# Crystals of space group Cmm2 and their density and Poisson's ratio

This table gives density and Poisson's ratio for 6 crystals of space group Cmm2. The values are not measured. They were calculated with SevenNet-0, using SevenNet 0.13.0.

```
crystal      density (g/cm³)  Poisson's ratio
TiTaW2                  14.8             0.43
TaVRu2O8                 7.0             0.37
Si5GeSn2                 3.9             0.31
SiGeSn2O8                6.1             0.27
Zr3Hf2NbZn6              8.4             0.42
TiIr2RuO8                8.4             0.37
```

Among these crystals, the density ranges from 3.9 g/cm³ for Si5GeSn2 to 14.8 g/cm³ for TiTaW2. The table shows a tendency for the Poisson's ratio to increase with the density. Some crystals do not fit this tendency. SiGeSn2O8 and Si5GeSn2 do not follow this tendency. SiGeSn2O8 has the higher density (6.1 g/cm³ against 3.9 g/cm³), but its Poisson's ratio is lower (0.27 against 0.31).